Below are the maximum atomic spin moment and gap between filled and empty levels of 12 silicon vacancies, obtained from HSE06 calculations in VASP. The calculations rest on structures relaxed earlier with PBE.

```
crystal    crystal structure                                                                 defect  max. spin moment of an atom (μB)  gap between filled and empty levels (eV)
Si2GeN4               P2_1/m                             Si vacancy (site 2 of 2), cell of 27 atoms                               0.7                                      0.00
SiC7                   P-42m  Si vacancy, +0.8% biaxial strain in the (001) plane, cell of 31 atoms                               0.3                                      0.00
SnSiO4                  Cmmm                                           Si vacancy, cell of 23 atoms                               0.7                                      0.11
HfSi3O8                   P2                             Si vacancy (site 3 of 3), cell of 23 atoms                               0.6                                      0.39
SiGeO4                  P2/c                                           Si vacancy, cell of 23 atoms                               0.7                                      0.39
Si2GeSnO8               Cmmm                                           Si vacancy, cell of 23 atoms                               0.7                                      0.53
TiSiO4                 P-6m2                                           Si vacancy, cell of 35 atoms                               0.8                                      0.93
Si5GeN8                  I-4                             Si vacancy (site 2 of 2), cell of 27 atoms                               0.5                                      1.40
Si3N4                  I-43d                                           Si vacancy, cell of 27 atoms                               0.5                                      1.45
Si3Ge3N8                  C2                             Si vacancy (site 1 of 2), cell of 27 atoms                               0.5                                      1.51
Si3GeO8                   C2                             Si vacancy (site 2 of 2), cell of 23 atoms                               0.8                                      1.54
ZrHfSi2O8                I-4                             Si vacancy (site 1 of 2), cell of 23 atoms                               0.7                                      2.58
```

Ranked by maximum atomic spin moment, the crystals show no orderly sequence in gap between filled and empty levels.